## Data set of crystals of two elements with volume per atom, density of states near the Fermi level and formation energy

Listed below are the volume per atom, density of states near the Fermi level and formation energy of 9 crystals of two elements, as calculated with r2SCAN in GPAW 26.7.0.

| crystal | volume per atom (Å³) | DOS within 0.2 eV of the Fermi level (states/eV per atom) | formation energy (eV/atom) |
|---|---|---|---|
| NiS (NiAs type) | 13.197 | 0.65 | −0.36 |
| NaAu5 (P6/mmm) | 20.866 | 0.20 | −0.21 |
| Al5Mo3 (P4/mmm) | 15.120 | 0.62 | −0.16 |
| Ta3As5 (Pmmm) | 17.062 | 0.51 | −0.05 |
| W2C (P-31m) | 12.467 | 0.55 | −0.04 |
| Ag5Sn (R32) | 18.285 | 0.27 | 0.01 |
| SrP6 (Pm-3m) | 28.245 | 0.38 | 0.48 |
| AgW3 (Cu3Au type) | 15.950 | 0.51 | 0.58 |
| Si2Sn (P6/mmm) | 20.227 | 0.53 | 0.59 |

On the whole, volume per atom and density of states near the Fermi level move in opposite directions: where the volume per atom is larger, the density of states near the Fermi level tends to be lower. Against this tendency, Si2Sn has a larger volume per atom than Ta3As5 (20.227 Å³ against 17.062 Å³) but a higher density of states near the Fermi level (0.53 states/eV per atom against 0.51 states/eV per atom). Of all entries, SrP6 has the largest volume per atom (28.245 Å³) and W2C the smallest (12.467 Å³).